We calculated the ionisation energy, electron affinity, band gap and mean nearest-neighbour distance of 12 films that contain carbon with PBEsol in VASP 6.6.1. The table reports the results.

```
crystal,crystal structure,film,ionisation energy (eV),electron affinity (eV),band gap (eV),mean nearest-neighbour distance (Å)
CsCNO(100),Pnma,11.7 Å,5.8,1.45,4.39,1.67
KLaC2O6(010),Cm,5.2 Å,6.3,2.08,4.19,1.53
Li4PC2N3(110),Amm2,4.0 Å,4.9,1.58,3.36,1.57
CaCd2C3N6(010),C2/m,16.0 Å,5.3,2.74,2.55,1.51
Al2CO(11-20),P-6m2,6.9 Å,5.3,3.01,2.29,1.93
Na2PdC2(11-20),P-3m1,4.5 Å,3.2,1.94,1.23,1.87
Rb4PdPtC4(11-20),P-3m1,10.7 Å,2.3,1.21,1.04,2.08
MgSnCS(11-20),R3m,3.8 Å,5.3,4.40,0.87,2.13
CdSiCS(11-20),P3m1,10.0 Å,4.8,3.99,0.85,2.04
Al2TeC(11-20),R3m,7.3 Å,4.7,3.93,0.78,2.09
SnGeSiC(11-20),P3m1,7.4 Å,4.6,4.34,0.27,2.05
HfSiC2(11-20),P6_3mc,5.0 Å,3.9,3.70,0.23,1.91
```

Where the electron affinity is larger, the band gap is usually smaller. The tendency does not hold for KLaC2O6(010) and Rb4PdPtC4(11-20). Although the electron affinity is larger for KLaC2O6(010), at 2.08 eV compared with 1.21 eV, its band gap of 4.19 eV is larger than the 1.04 eV of Rb4PdPtC4(11-20).